The table holds calculated density, formation energy and mean nearest-neighbour distance. It covers 11 crystals of space group P-62m. The calculations used PET-OMat-S in UPET 0.3.1. The mass column needs no calculation. The formula fixes it.

```
crystal      density (g/cm³)  mean atomic mass (u)  formation energy (eV/atom)  mean nearest-neighbour distance (Å)
Fe2P                    7.21                    48                     -0.4794                                2.221
Co2P                    7.68                    50                     -0.5151                                2.199
NbCrSi                  6.75                    58                     -0.4997                                2.490
MnRhAs                  8.61                    78                     -0.3341                                2.496
Zr6NiGe2                7.02                    83                     -0.5893                                2.766
TiReSi                 10.00                    87                     -0.7220                                2.518
Ti3Ta3SiGe2             9.77                    96                     -0.5454                                2.604
HfReSi                 13.69                   131                     -0.7779                                2.587
HfOsSi                 13.90                   132                     -0.8460                                2.579
PtRu2                  15.30                   132                      0.0547                                2.695
LaPtSn                 10.36                   151                     -1.0739                                2.973
```

The mean nearest-neighbour distance and the mean atomic mass tend to rise together. A larger mean nearest-neighbour distance usually comes with a higher mean atomic mass. An exception: Zr6NiGe2 has a larger mean nearest-neighbour distance than HfOsSi (2.766 Å against 2.579 Å). Its mean atomic mass is lower all the same (83 u against 132 u).